**Table: Young's modulus, transverse speed of sound and Poisson's ratio of crystals of space group P321**

Here are Young's modulus, transverse speed of sound and Poisson's ratio for 6 crystals of space group P321. None of these are measured. They were calculated with MACE-MPA-0 in MACE.

```
crystal         Young's modulus (GPa)  transverse speed of sound (km/s)  Poisson's ratio
Ba3Zn3As2TeO14                     78                               2.4           0.3222
Ta5Cr5N12                         178                               2.6           0.3284
Ta5W5N12                          265                               2.7           0.3255
Co3Ni3N2                          175                               2.8           0.3409
Ta5V5N12                          298                               3.5           0.2687
Ta5Nb5N12                         413                               4.0           0.2576
```

Transverse speed of sound and Young's modulus tend to go together. Where the transverse speed of sound is higher, the Young's modulus is usually higher too. The tendency does not hold for Co3Ni3N2 and Ta5Cr5N12. The transverse speed of sound is 2.8 km/s for Co3Ni3N2 and 2.6 km/s for Ta5Cr5N12. The Young's modulus is 175 GPa for Co3Ni3N2 and 178 GPa for Ta5Cr5N12, so lower for Co3Ni3N2. The transverse speed of sound ranges from 2.4 km/s for Ba3Zn3As2TeO14 to 4.0 km/s for Ta5Nb5N12.